**Overview of shear modulus, Poisson's ratio, bulk modulus and mean nearest-neighbour distance for crystals that contain germanium**

The table below lists the shear modulus, Poisson's ratio, bulk modulus and mean nearest-neighbour distance of 10 crystals that contain germanium, all calculated with r2SCAN+D3(BJ) in the unnamed plane-wave code.

```
crystal            shear modulus (GPa)  Poisson's ratio  bulk modulus (GPa)  mean nearest-neighbour distance (Å)
GeSeS (P3m1)                      24.6           0.2413                39.4                                 2.47
GeSnSe2S2 (Pm)                    22.2           0.2463                36.3                                 2.51
InGeTe3 (P-31m)                   15.1           0.2560                25.9                                 2.63
MgGeO3 (R-3)                     110.8           0.2590               193.0                                 1.89
GeS2 (P4_2/nmc)                   19.2           0.2607                33.7                                 2.23
GaInGe2Te6 (P312)                 14.9           0.2676                27.1                                 2.61
MgGeN2 (P3m1)                     79.6           0.2727               148.5                                 1.87
GaGeTe3 (P-31m)                   14.6           0.2785                28.1                                 2.59
SiGeSn2O8 (P2/m)                 129.0           0.2787               248.5                                 1.87
HfGeO4 (Cmmm)                    124.3           0.2807               241.9                                 1.93
```

On the whole, the bulk modulus and the mean nearest-neighbour distance move in opposite directions: a higher bulk modulus tends to come with a smaller mean nearest-neighbour distance. HfGeO4 and MgGeN2 go the other way. Although the bulk modulus of HfGeO4 (241.9 GPa) is higher than that of MgGeN2 (148.5 GPa), the mean nearest-neighbour distance of HfGeO4 (1.93 Å) is larger than that of MgGeN2 (1.87 Å).

These results don't settle whether each crystal can be made. Some of them have only ever existed on paper.